# The density, elastic constant C33 and volume per atom of crystals of space group P-3m1

I used SevenNet 0.13.0 with SevenNet-0 to calculate the density, elastic constant C33 and volume per atom for 16 crystals of space group P-3m1. The table gives the values I obtained.

```
crystal    density (g/cm³)  C33 (GPa)  volume per atom (Å³)
Sr2ZrTiS6             3.46         81                24.316
Na2CrCoO4             4.29        169                10.698
K2CoNiO4              4.34        194                12.423
Al2Co                 4.57        263                13.672
TiNb2O6               5.97        275                10.184
Zr2GeO6               6.02        280                10.754
Ni2PtSi6              6.26        192                14.186
Ag3Br2F               6.50         48                21.390
Zr3CN2                6.89        378                12.602
Al2Cu9Ru              8.02        195                12.544
Ti4W2CN               9.12        348                13.311
Hf2GeO6               9.32        280                10.409
TaNb2C3               9.79        417                11.382
Ni3PtSi2              9.91        300                11.938
Ta2NbC3              11.99        424                11.325
Co2NiW3              15.17        406                13.280
```

At the top of the range for elastic constant C33 is Ta2NbC3 with 424 GPa, and at the bottom is Ag3Br2F with 48 GPa. There is a rough trend in the table. The crystals with a higher elastic constant C33 usually also have a higher density. An example that breaks the pattern is K2CoNiO4 compared with Ag3Br2F. Its elastic constant C33 (194 GPa) is higher than that of Ag3Br2F (48 GPa), and still its density (4.34 g/cm³) is lower than the 6.50 g/cm³ of Ag3Br2F. For the 4 crystals that contain carbon, I got a mean elastic constant C33 of 392 GPa, compared with 224 GPa for all other crystals in the table. Whether all of these crystals can be made is not something calculations of this kind can show, and some are known only on paper.